# Calculated maximum atomic spin moment and gap between filled and empty levels for point defects in crystals that contain titanium

Below are the maximum atomic spin moment and gap between filled and empty levels of 11 point defects in crystals that contain titanium. None of these numbers are measured. They come from LDA calculations done in CP2K. Before these calculations, the structures had been relaxed with a different method, PBEsol.

```
crystal	crystal structure	defect	max. spin moment of an atom (μB)	gap between filled and empty levels (eV)
TiO2	Imma	Ti vacancy, +3% biaxial strain in the (100) plane, cell of 29 atoms	0.00	0.000
TiP2O7	Pa-3	Ge-doped, cell of 40 atoms	0.08	0.000
KNaTiO3	C2/c	Na vacancy, cell of 35 atoms	0.15	0.000
TiGeO3	–	25% Sb, sheet	0.33	0.000
Ti3Zn2O8	R-3m	Zn-on-Ti antisite, cell of 26 atoms	0.35	0.000
Mg2TiGeO6	R3	Mg vacancy (site 2 of 2), cell of 39 atoms	0.38	0.086
TiPN3	Amm2	P vacancy, cell of 29 atoms	0.41	0.000
TiSiO4	P2	Cl-doped, cell of 36 atoms	0.47	0.395
Mg4ZrTiO8	C2/m	Mg vacancy (6-fold site), cell of 27 atoms	0.56	0.298
La2Ti2O7	Cmc2_1	7.14% N	0.80	0.052
TiGeO4	Cmmm	Ge vacancy, cell of 23 atoms	1.03	0.084
```

At the top end of the maximum atomic spin moment column sits the Ge vacancy in TiGeO4 with 1.03 μB. At the bottom end sits the Ti vacancy in TiO2 with 0.00 μB. In most cases, a crystal whose gap between filled and empty levels is larger also has a maximum atomic spin moment that is larger. Cl-doped TiSiO4 goes against this. Its gap between filled and empty levels is larger than that of the Ge vacancy in TiGeO4 (0.395 eV against 0.084 eV), yet its maximum atomic spin moment is smaller (0.47 μB against 1.03 μB).